Calculations with PBEsol in VASP 6.6.1 were carried out for 13 crystals of space group I4/mmm that contain selenium, and the resulting volume per atom, density and formation energy are tabulated below. It should be kept in mind that the mean atomic mass depends only on the formula and is not a computed result.

```
crystal     mean atomic mass (u)  volume per atom (Å³)  density (g/cm³)  formation energy (eV/atom)
BaAu2Se2                     138                  23.4              9.8                       -0.68
Hf3Nb2Se10                   101                  21.8              7.7                       -0.71
BaAg2Se2                     102                  23.8              7.1                       -0.88
Zn3Te2Se                      88                  21.4              6.9                       -0.22
BaCu2Se2                      84                  20.6              6.8                       -0.90
Cd2SnSe3                      97                  23.6              6.8                       -0.45
Te5Se3                       109                  27.6              6.6                        0.05
TeSe                         103                  26.3              6.5                        0.04
Sn3Te2Se                     115                  29.5              6.5                       -0.32
Ba2HfSe4                     110                  30.1              6.1                       -1.76
Ge4SnSe5                      80                  22.6              5.9                       -0.26
Ge3Se2S                       68                  20.7              5.4                       -0.24
Sc2SeO2                       40                  14.5              4.6                       -2.97
```

No clear relation between the formation energy and the volume per atom can be seen in this table. If the crystals that contain tellurium are taken separately, 4 in number, their mean formation energy is found to be -0.11 eV/atom, compared with -0.98 eV/atom for the remainder.

For BaCu2Se2 -0.90 eV/atom, BaAg2Se2 -0.88 eV/atom, BaAu2Se2 -0.68 eV/atom, the formation energy is seen to rise with each step down the group of the element that is varied. The formation energy ranges from -2.97 eV/atom for Sc2SeO2 to 0.05 eV/atom for Te5Se3.